Listed are 8 films that contain indium and their ionisation energy, electron affinity and minimum direct gap. The calculations used PBE and were carried out in SIESTA. The structures come from an earlier relaxation with PBEsol.

```
crystal,crystal structure,film,ionisation energy (eV),electron affinity (eV),minimum direct gap (eV)
Ba3In2O6(101),I4/mmm,4.1 Å,4.1,2.8,1.259
GaInAs2(11-20),R3m,8.3 Å,4.9,3.7,1.183
Y2Sc2InN5(110),I4mm,9.4 Å,3.2,2.3,0.872
InN(10-10),wurtzite,6.1 Å,5.1,4.3,0.787
In2SbAs(11-20),R3m,6.7 Å,4.6,4.3,0.628
GaInN2(010),Pmc2_1,11.7 Å,4.9,4.3,0.622
GaIn4Sb3As2(11-20),R3m,6.7 Å,4.6,4.3,0.505
InAuSb2(11-20),P3m1,6.4 Å,4.6,4.4,0.271
```

In most pairs of crystals, the one with the larger electron affinity has the smaller minimum direct gap. Ba3In2O6(101) and Y2Sc2InN5(110) go against this. Although Ba3In2O6(101) has the larger electron affinity of the two (2.8 eV and 2.3 eV), its minimum direct gap of 1.259 eV is larger than the 0.872 eV of Y2Sc2InN5(110).